# Crystals of three elements: band gap and maximum atomic spin moment

The table lists band gap and maximum atomic spin moment for 12 crystals of three elements, calculated with HSEsol in VASP. The geometries come from an earlier relaxation with PBEsol. Mean atomic masses are fixed by the formulas and need no calculation.

| crystal | structure | band gap (eV) | mean atomic mass (u) | max. spin moment of an atom (μB) |
|---|---|---|---|---|
| GdLuO3 | P3m1 | 5.72 | 76 | 6.848 |
| LiMnF3 | cubic perovskite | 3.31 | 24 | 4.585 |
| MnCdTe2 | P-3m1 | 0.00 | 106 | 4.444 |
| Mn2TeSe | Cm | 2.28 | 79 | 4.378 |
| NaFeSe2 | P4_12_12 | 1.78 | 59 | 3.611 |
| LiCrS2 | P-3m1 | 2.32 | 31 | 3.063 |
| Cr2CuS4 | spinel | 0.00 | 42 | 3.030 |
| CoHg5O6 | P3m1 | 0.00 | 96 | 2.666 |
| V3MoSe8 | C2/m | 0.00 | 73 | 1.806 |
| HfVN2 | P4/mmm | 0.00 | 64 | 1.773 |
| Mg4VN4 | P-43m | 0.00 | 23 | 1.224 |
| VZn4N4 | P-43m | 0.00 | 41 | 1.157 |

A larger maximum atomic spin moment tends to go with a larger band gap. Against this tendency, the maximum atomic spin moment of MnCdTe2 exceeds that of LiCrS2 (4.444 μB against 3.063 μB), while its band gap is smaller: 0.00 eV against 2.32 eV.